## Table of outward shift of the neighbours and density of states near the Fermi level for carbon vacancies

All values of outward shift of the neighbours and density of states near the Fermi level in this table come from PBE calculations performed with GPAW on 7 carbon vacancies.

```
crystal   crystal structure                                               defect  mean outward shift of neighbours (Å)  DOS within 0.4 eV of the Fermi level (states/eV per atom)
NbSiC2               P6_3mc  C vacancy (next to 3 Nb and 1 Si), cell of 31 atoms                                -0.117                                                       0.39
TaNb2C3               P-3m1  C vacancy (next to 3 Nb and 3 Ta), cell of 23 atoms                                 0.037                                                       0.38
TaC               rock salt                          C vacancy, cell of 31 atoms                                 0.040                                                       0.33
HfTa3WC5                R3m            C vacancy (site 3 of 5), cell of 29 atoms                                 0.095                                                       0.32
NbSi3C4                P3m1            C vacancy (site 1 of 4), cell of 31 atoms                                 0.084                                                       0.31
Ge5C                   C2/m                          C vacancy, cell of 23 atoms                                -0.168                                                       0.20
Si3GeC2                Pmm2            C vacancy (site 2 of 3), cell of 23 atoms                                -0.052                                                       0.17
```

- Within this set, the density of states near the Fermi level does not follow the outward shift of the neighbours in any obvious way.
- Of all entries, the C vacancy in Ge5C has the smallest outward shift of the neighbours at -0.168 Å, whereas the C vacancy in HfTa3WC5 reaches 0.095 Å, the largest outward shift of the neighbours listed.
- The 3 crystals that contain tantalum have a mean outward shift of the neighbours of 0.057 Å, compared with -0.063 Å for the rest.